## Point defects in crystals that contain cobalt compared by maximum atomic spin moment and density of states near the Fermi level

Take 7 point defects in crystals that contain cobalt. Their maximum atomic spin moment and density of states near the Fermi level were worked out with LDA in FLEUR, and that is what the table shows. The starting point is a set of structures relaxed with PBEsol, a different method from the one behind these results.

```
crystal    crystal structure                                            defect  max. spin moment of an atom (μB)  DOS within 0.4 eV of the Fermi level (states/eV per atom)
FeCo2Si              Heusler                        Zn-doped, cell of 32 atoms                             2.574                                                       1.14
AlFeCo2              Heusler                        Ga-doped, cell of 32 atoms                             2.633                                                       0.57
Fe2CoNi               P4/mmm                                            25% Ga                             2.182                                                       1.19
Co4PdPt3                Pmmm                                          16.7% Al                             1.609                                                       1.30
Fe3CoNiPd               P4mm                                          16.7% Al                             2.790                                                       0.99
Co2Pt              CdI2 type                                            25% Cu                             1.700                                                       1.06
FeCo4Ni                 P3m1  6.25% Ga, +1% biaxial strain in the (0001) plane                             2.089                                                       1.27
```

Looking across the table, a higher density of states near the Fermi level tends to come with a smaller maximum atomic spin moment. Compare Fe2CoNi with 25% Ga with Co2Pt with 25% Cu. The density of states near the Fermi level is higher for Fe2CoNi with 25% Ga (1.19 states/eV per atom against 1.06 states/eV per atom), but the maximum atomic spin moment of Fe2CoNi with 25% Ga is larger (2.182 μB against 1.700 μB). If you run down the column, Fe3CoNiPd with 16.7% Al has the largest maximum atomic spin moment at 2.790 μB, and Co4PdPt3 with 16.7% Al has the smallest at 1.609 μB.